### Calculated distance to the site's neighbours and change in volume per atom of selenium-doped crystals

This table gives calculated distance to the site's neighbours and change in volume per atom for 9 selenium-doped crystals. The calculations used PBE+D3(BJ) and were run in VASP 6.6.1.

\begin{tabular}{lrrrr}
\hline
crystal & crystal structure & defect & mean distance to neighbours (Å) & change in volume (\%) \\
\hline
YIO & P4/nmm & Se-doped, cell of 24 atoms & 3.7100 & -1.21 \\
BiTeI & P6\_3mc & Se-doped, cell of 24 atoms & 2.9392 & -2.28 \\
ZrPCl & P3m1 & Se-doped, +0.8\% biaxial strain in the (0001) plane, cell of 27 atoms & 2.7243 & -1.28 \\
HfO2 & CdI2 type & Se-doped, cell of 27 atoms & 2.6521 & 12.14 \\
ZrMoS4 & P-6m2 & Se-doped, cell of 24 atoms & 2.5659 & 0.85 \\
LiTi3S6 & P-3m1 & Se-doped, cell of 30 atoms & 2.5419 & 0.84 \\
TiWTe2S2 & P-6m2 & Se-doped, cell of 24 atoms & 2.4978 & -0.25 \\
NiIBr & R3m & Se-doped, cell of 24 atoms & 2.4167 & -2.60 \\
AuBr & P4\_2/ncm & Se-doped, +1.2\% biaxial strain in the (001) plane, cell of 32 atoms & 2.3952 & -0.65 \\
\hline
\end{tabular}

At 12.14 %, Se-doped HfO2 has the largest change in volume per atom in the table, and Se-doped NiIBr, at −2.60 %, has the smallest. No clear relation between the distance to the site's neighbours and the change in volume per atom is apparent in this table. Averaged over the 3 crystals that contain iodine, the change in volume per atom is −2.03 %. The remaining crystals give a mean of 1.94 %.